### Calculated values of work function and surface energy for films with (0001) faces

For 9 films with (0001) faces I calculated the work function and surface energy with PBE, running the calculations in GPAW. The results are in the table that follows.

```
crystal       crystal structure    film  work function (eV)  surface energy (J/m²)
Ru3Re(0001)            P6_3/mmc   6.5 Å                 4.9                    2.7
TaCo3(0001)                R-3m   4.2 Å                 4.7                    2.7
TiNi3(0001)            P6_3/mmc   6.2 Å                 4.9                    2.1
VSi2(0001)               P6_222  12.7 Å                 4.2                    2.1
WSi2(0001)               P6_222  13.3 Å                 4.3                    1.9
Al3Pd2(0001)              P-3m1  10.4 Å                 4.0                    1.4
Sc(0001)                    hcp  20.6 Å                 3.5                    1.3
Al3Cu2(0001)              P-3m1   5.1 Å                 4.3                    1.1
Mg3Au(0001)            P6_3/mmc   4.3 Å                 2.9                    0.8
```

On the whole, the work function is larger where the surface energy is higher, though not in every case. Compare Al3Pd2(0001) with Al3Cu2(0001). Although Al3Pd2(0001) has the higher surface energy, 1.4 J/m² against 1.1 J/m², its work function of 4.0 eV is smaller than that of Al3Cu2(0001), 4.3 eV.